For this comparison I took 8 crystals of space group C2 that contain arsenic and calculated their mean nearest-neighbour distance and band gap with PBE, using VASP. I include the mean atomic mass for reference. It depends only on the formula.

| crystal | mean atomic mass (u) | mean nearest-neighbour distance (Å) | band gap (eV) |
|---|---|---|---|
| LiAlAs2O7 | 27 | 1.7507 | 3.05 |
| LiGaAs2O7 | 31 | 1.7628 | 2.53 |
| Al2B3As5 | 46 | 2.1810 | 0.99 |
| K4Na4SiGe3As8 | 55 | 2.7740 | 0.73 |
| K2Na2SiGeAs4 | 52 | 2.7549 | 0.71 |
| Ga6Sb2AsP3 | 69 | 2.4640 | 0.21 |
| CsNiAs2Te7 | 112 | 2.7776 | 0.00 |
| Al2In6Sb5As3 | 99 | 2.6576 | 0.00 |

As a rule of thumb, the mean atomic mass and the band gap pull in opposite directions here: where the mean atomic mass is higher, the band gap tends to be smaller. The rule does not hold for K4Na4SiGe3As8 compared with K2Na2SiGeAs4. Its mean atomic mass is higher (55 u versus 52 u), but its band gap is larger (0.73 eV versus 0.71 eV).

I should mention that PBE usually gives band gaps smaller than those found by measurement.